Crystals that contain zirconium and their volume per atom, formation energy and density

This table covers volume per atom, formation energy and density for 10 crystals that contain zirconium. The numbers come from calculations. They were run in MACE 0.3.16 with MACE-MPA-0.

| crystal | structure | volume per atom (Å³) | formation energy (eV/atom) | density (g/cm³) |
|---|---|---|---|---|
| ZrHfCrN3 | Imm2 | 10.9 | -1.309 | 9.212 |
| Zr2HfC3 | P-3m1 | 13.0 | -0.926 | 8.444 |
| Zr6FeTe2 | P-62m | 21.2 | -0.539 | 7.485 |
| Zr7C3N4 | C2/m | 12.5 | -1.433 | 6.908 |
| SrZrTiPbO6 | I-4 | 13.5 | -2.924 | 6.542 |
| ZrTi2VC2N2 | P2/m | 10.3 | -1.192 | 5.819 |
| ZrTi3N4 | P4/mmm | 10.4 | -1.718 | 5.802 |
| ZrTiNbO6 | P3m1 | 10.6 | -2.944 | 5.723 |
| Sr2ZrSnO6 | I4/m | 14.0 | -2.901 | 5.693 |
| BaSrZrTiO6 | P4_2/m | 13.8 | -3.308 | 5.524 |

The formation energy tends to follow the density. Crystals whose density is higher mostly have a formation energy that is higher. An exception is ZrHfCrN3 compared with Zr6FeTe2. Its density is higher: 9.212 g/cm³ versus 7.485 g/cm³. Its formation energy is lower: -1.309 eV/atom versus -0.539 eV/atom. ZrHfCrN3 has the highest density in the table, at 9.212 g/cm³. BaSrZrTiO6 has the lowest, at 5.524 g/cm³.